**Minimum direct gap and mean nearest-neighbour distance calculated for crystals that contain silicon**

Below are the calculated minimum direct gap and mean nearest-neighbour distance of 14 crystals that contain silicon. All values come from r2SCAN calculations in VASP.

```
crystal	minimum direct gap (eV)	mean nearest-neighbour distance (Å)
BSi2As (I-42d)	0.269	2.117
Si7Sn (Pmm2)	0.582	2.381
NbSi2BiO8 (I-4m2)	1.208	1.733
SiGe2 (Imm2)	1.312	2.408
Si3SnC2 (P321)	1.595	1.923
SiSnSe4 (I-4)	2.068	2.325
ZnCdSiGeO6 (R3)	3.362	1.867
Mg3Ti2ZnSi2O12 (P1)	3.987	1.774
Si3SnO8 (P3)	4.204	1.635
NaAlSiO4 (P6_3)	4.814	1.748
ZrSi3O8 (P-4m2)	5.238	1.639
ThHfSi2O8 (I-4m2)	5.491	1.737
Mg2SiO4 (Pbam)	5.531	1.862
SiO2 (P3_121)	6.877	1.612
```

The mean nearest-neighbour distance and the minimum direct gap tend to run in opposite directions: a larger mean nearest-neighbour distance usually comes with a smaller minimum direct gap. ZnCdSiGeO6 and NbSi2BiO8 run against this tendency. The mean nearest-neighbour distance is 1.867 Å for ZnCdSiGeO6 and 1.733 Å for NbSi2BiO8, but the minimum direct gap of ZnCdSiGeO6, 3.362 eV, is larger than that of NbSi2BiO8, 1.208 eV. The comparison of Mg2SiO4 with Si3SnO8 likewise departs from the trend: with a larger mean nearest-neighbour distance of 1.862 Å against 1.635 Å, Mg2SiO4 still has a larger minimum direct gap, 5.531 eV compared with 4.204 eV.